The work function and density of states near the Fermi level in this table came from r2SCAN calculations run in VASP 6.6.1, one for each of the 9 films that contain nitrogen.

| crystal | crystal structure | film | work function (eV) | DOS within 0.2 eV of the Fermi level (states/eV per atom) |
|---|---|---|---|---|
| HfTi4N4(001) | I4/m | 8.4 Å | 2.764 | 0.454 |
| ZrTi4N5(001) | Immm | 7.6 Å | 2.873 | 0.517 |
| Nb3MoCN2(100) | I4mm | 4.4 Å | 3.468 | 0.481 |
| Hf4CN(010) | Cmmm | 3.8 Å | 3.692 | 0.907 |
| V3GeN(110) | Cmcm | 8.6 Å | 3.873 | 0.786 |
| Au4IN(100) | I-4m2 | 14.4 Å | 4.287 | 0.105 |
| NbWCN(11-20) | P3m1 | 8.7 Å | 4.390 | 0.489 |
| WN(11-20) | WC type | 7.1 Å | 4.540 | 0.494 |
| TaWN2(11-20) | P-6m2 | 7.2 Å | 4.673 | 0.422 |

We looked for a link between work function and density of states near the Fermi level and, for these crystals, did not find a clear one. Averaged over the 3 crystals that contain tungsten, the work function came to 4.534 eV, and over the rest to 3.493 eV.